# Films with (10-10) faces that contain arsenic: surface energy, minimum direct gap and electron affinity

This table gives surface energy, minimum direct gap and electron affinity for 8 films with (10-10) faces that contain arsenic. They were computed in the unnamed code at the PBEsol level.

| crystal | crystal structure | film | surface energy (J/m²) | minimum direct gap (eV) | electron affinity (eV) |
|---|---|---|---|---|---|
| AlAs(10-10) | wurtzite | 17.4 Å | 0.710 | 1.60 | 3.9 |
| GaAs(10-10) | wurtzite | 13.8 Å | 0.591 | 0.84 | 4.0 |
| Al3In3SbAs3P2(10-10) | P31m | 18.6 Å | 0.587 | 0.98 | 4.0 |
| In6SbAs2P3(10-10) | P31m | 6.4 Å | 0.546 | 1.23 | 4.3 |
| In6SbAs3P2(10-10) | P31m | 12.9 Å | 0.528 | 0.83 | 4.2 |
| AlGaInAs3(10-10) | P6_3mc | 3.5 Å | 0.497 | 1.50 | 3.6 |
| InAs(10-10) | wurtzite | 3.7 Å | 0.421 | 1.41 | 3.7 |
| Zn6As3BrCl2(10-10) | P31m | 18.5 Å | 0.112 | 0.23 | 4.5 |

Across the table, the minimum direct gap tends to be smaller in crystals whose electron affinity is larger. In6SbAs2P3(10-10) and GaAs(10-10) go against this tendency. The electron affinity of In6SbAs2P3(10-10) is larger (4.3 eV against 4.0 eV), yet its minimum direct gap is larger: 1.23 eV against 0.84 eV.

The largest electron affinity in the table belongs to Zn6As3BrCl2(10-10), at 4.5 eV, and the smallest to AlGaInAs3(10-10), at 3.6 eV. Splitting the table gives a mean electron affinity of 3.8 eV for the 3 crystals that contain aluminium and 4.1 eV for all others.